The values of band gap, Debye temperature and elastic constant C33 below were calculated, not measured. They cover 12 crystals of space group I-4 that contain tellurium and were obtained with PBEsol in VASP 6.6.1. The formula of each crystal fixes its mean atomic mass. The calculations play no part in it. These results do not tell us whether every crystal here can be made. Some of them exist only on paper.

| crystal | mean atomic mass (u) | band gap (eV) | elastic Debye temperature (K) | C33 (GPa) |
|---|---|---|---|---|
| Tl2CdTe4 | 147.37 | 0.0 | 135.98 | 37.9 |
| Tl2CuAgTe4 | 136.32 | 0.0 | 150.23 | 55.8 |
| GaAgHg2Te4 | 136.15 | 0.0 | 157.03 | 57.5 |
| GaAuHg2Te4 | 147.28 | 0.0 | 154.26 | 59.6 |
| Cd5Te4Se | 115.14 | 0.6 | 163.37 | 54.8 |
| Ga2HgTe4 | 121.49 | 0.7 | 173.99 | 47.7 |
| In2CdTe4 | 121.78 | 0.8 | 159.02 | 39.3 |
| ZnGaInTe4 | 108.62 | 0.9 | 188.76 | 46.0 |
| Ga2CdTe4 | 108.89 | 1.1 | 182.73 | 47.3 |
| AlGaCdTe4 | 102.79 | 1.3 | 186.09 | 47.4 |
| Al2CdTe4 | 96.68 | 1.7 | 191.97 | 45.1 |
| BeTeO4 | 33.43 | 2.7 | 286.99 | 39.4 |

The Debye temperature ranges from 135.98 K for Tl2CdTe4 to 286.99 K for BeTeO4. Crystals with a higher mean atomic mass mostly have a lower Debye temperature. The tendency does not hold for GaAuHg2Te4 and Tl2CuAgTe4. GaAuHg2Te4 has a higher mean atomic mass (147.28 u vs. 136.32 u). Its Debye temperature is nonetheless higher (154.26 K vs. 150.23 K). Each step down the group in Al2CdTe4 191.97 K, Ga2CdTe4 182.73 K, In2CdTe4 159.02 K, Tl2CdTe4 135.98 K brings a drop in the Debye temperature.